Calculated net spin moment per atom and band gap on the k-point mesh for crystals of four elements

Using VASP 6.6.1 with r2SCAN, we computed the net spin moment per atom and band gap on the k-point mesh of 11 crystals of four elements. The table gives the values. We did not relax the structures again. They had been relaxed earlier with PBE+U. A gap below 0.1 eV counts as zero. The column for mean atomic mass came from the formula alone, not from the calculations.

```
crystal                net moment per atom (μB)  mean atomic mass (u)  gap on the k-point mesh (eV)
Li2MnC2O6 (P2_1/c)                        0.000                 17.17                          3.28
Ca2NiMoO6 (Fm-3m)                         0.000                 33.08                          2.06
Rb2CaCoF6 (P4/mmm)                        0.000                 38.39                          1.46
KLi6VO6 (R-3m)                            0.000                 16.26                          2.04
Cs3V3C2O12 (P-62m)                        0.100                 38.38                          0.00
Cs4CaCo3F12 (P1)                          0.150                 48.82                          1.84
Cs3Zn2CoF9 (P6_3/mmc)                     0.200                 50.63                          1.90
Ti3FeBi5O15 (Cm)                          0.208                 61.85                          0.31
BaSr2MnF10 (Cmcm)                         0.214                 39.82                          0.95
KCrSn3O8 (Cm)                             0.231                 44.25                          1.21
Ca2LaMn4O8 (Amm2)                         0.573                 37.79                          0.00
```

The band gap on the k-point mesh and the net spin moment per atom mostly moved in opposite directions: where the band gap on the k-point mesh was larger, the net spin moment per atom was usually smaller. An exception to this was found in KCrSn3O8 compared with Cs3V3C2O12: 1.21 eV against 0.00 eV for the band gap on the k-point mesh, which is larger for KCrSn3O8, but 0.231 μB against 0.100 μB for the net spin moment per atom, which is larger for KCrSn3O8. The mean net spin moment per atom was 0.262 μB among the 3 crystals that contain manganese and 0.111 μB among the rest.